Comparing point defects in crystals that contain molybdenum by distance to the site's neighbours and change in volume per atom

This step of the workflow collects the distance to the site's neighbours and change in volume per atom of 8 point defects in crystals that contain molybdenum, each calculated with PBEsol using Quantum ESPRESSO.

| crystal | crystal structure | defect | mean distance to neighbours (Å) | change in volume (%) |
|---|---|---|---|---|
| AlGaMo6 | Pm-3 | Zn-doped, cell of 32 atoms | 2.7407 | -0.10 |
| Ta3CrMo2N6 | P3m1 | 5.56% O | 2.2373 | 0.16 |
| WMoO6 | Cmcm | Ta-doped, cell of 32 atoms | 1.9359 | 0.72 |
| MgMoO4 | P2/c | Ta-doped, cell of 24 atoms | 1.9227 | 1.35 |
| TaMo | Cmmm | 25% Nb | 2.7839 | 1.78 |
| Ti2NbMoN4 | P-3m1 | Sb-doped, cell of 32 atoms | 2.3379 | 2.57 |
| MoSi4C5 | R3m | 20% N | 2.0994 | 2.68 |
| TaWMoN3 | R3 | Bi-doped, cell of 24 atoms | 2.4103 | 4.94 |

The two ends of the change in volume per atom column are Bi-doped TaWMoN3, whose value of 4.94 % is the largest, and Zn-doped AlGaMo6, whose value of -0.10 % is the smallest. In this table, the change in volume per atom and the distance to the site's neighbours show no clear relation to each other.